### Calculated minimum direct gaps of crystals of space group I-4 that contain sulfur

For 9 crystals of space group I-4 that contain sulfur we compute the minimum direct gaps with PBE0@PBE, using GPAW 26.7.0, and collect the results in the table below. A relaxation with PBEsol precedes these calculations and fixes the crystal structures. The mean atomic mass does not come from the calculations. It follows directly from the formula.

| crystal | mean atomic mass (u) | minimum direct gap (eV) |
|---|---|---|
| ZrSnS4 | 56.36 | 3.354 |
| GeCS4 | 35.48 | 4.004 |
| InPS4 | 45.67 | 4.265 |
| LiSiBS4 | 24.87 | 4.664 |
| LiIn2AgS4 | 59.09 | 3.035 |
| Ag2HgGeS4 | 77.15 | 2.096 |
| SnPbS4 | 75.69 | 2.379 |
| BeSO4 | 17.51 | 10.023 |
| MgZn4S5 | 44.61 | 4.334 |

The table shows a general tendency for the mean atomic mass to drop as the minimum direct gap grows. One exception concerns InPS4 and GeCS4: InPS4 has the larger minimum direct gap, 4.265 eV compared with 4.004 eV, but its mean atomic mass, 45.67 u, is higher than the 35.48 u of GeCS4. Among these crystals, BeSO4 has the largest minimum direct gap, 10.023 eV, and Ag2HgGeS4 the smallest, 2.096 eV.